Below are 10 crystals of space group R-3m with their band gap and Debye temperature. All values are calculated: LDA, run in CP2K.

<table>
<tr><th>crystal</th><th>band gap (eV)</th><th>elastic Debye temperature (K)</th></tr>
<tr><td>AlCd</td><td>0.00</td><td>204.00</td></tr>
<tr><td>SiSn</td><td>0.00</td><td>279.05</td></tr>
<tr><td>CdSnAs2</td><td>0.00</td><td>249.54</td></tr>
<tr><td>Cd2TeS</td><td>0.00</td><td>239.42</td></tr>
<tr><td>TiSn3S8</td><td>0.25</td><td>308.51</td></tr>
<tr><td>Pb2TeS</td><td>0.28</td><td>214.89</td></tr>
<tr><td>KScTe2</td><td>0.56</td><td>234.65</td></tr>
<tr><td>NiO</td><td>0.60</td><td>528.01</td></tr>
<tr><td>ScInN2</td><td>1.82</td><td>608.22</td></tr>
<tr><td>CaHgO2</td><td>2.31</td><td>210.65</td></tr>
</table>

There is no obvious link between the Debye temperature and the band gap in these data.

Measured band gaps are usually larger than those from LDA.